Computed values: density and volume per atom of crystals of space group P6_3mc

Below you will find 9 crystals of space group P6_3mc. Their density and volume per atom were calculated with PET-MAD-S 1.6, and UPET 0.3.1 was the program used. Only the mean atomic mass is not calculated here. It is simply derived from the formula of each crystal.

```
crystal,density (g/cm³),mean atomic mass (u),volume per atom (Å³)
MoN,9.1,55,10.1
TiC,4.1,30,12.1
ScAuC,9.3,85,15.1
MgCd4O5,6.0,55,15.4
SiGeO4,2.4,27,18.7
BeAgSb,6.6,80,19.9
CaGe2,4.4,62,23.5
MgZnSe2,4.2,62,24.5
HgZnTe2,6.8,130,31.9
```

Next, compare density and mean atomic mass. In this table, a higher density usually goes along with a higher mean atomic mass. Looking closely, MoN and BeAgSb do not fit the pattern. The density is 9.1 g/cm³ for MoN and 6.6 g/cm³ for BeAgSb, while the mean atomic mass is 55 u for MoN and 80 u for BeAgSb, so the mean atomic mass of MoN is lower. Since density is mean atomic mass divided by volume per atom, heavier atoms can be outweighed by a larger volume. That is what happens for BeAgSb: its volume per atom is 19.9 Å³, against 10.1 Å³ for MoN, so it ends up less dense despite its heavier atoms. A quick scan shows that the density ranges from 2.4 g/cm³ for SiGeO4 up to 9.3 g/cm³ for ScAuC.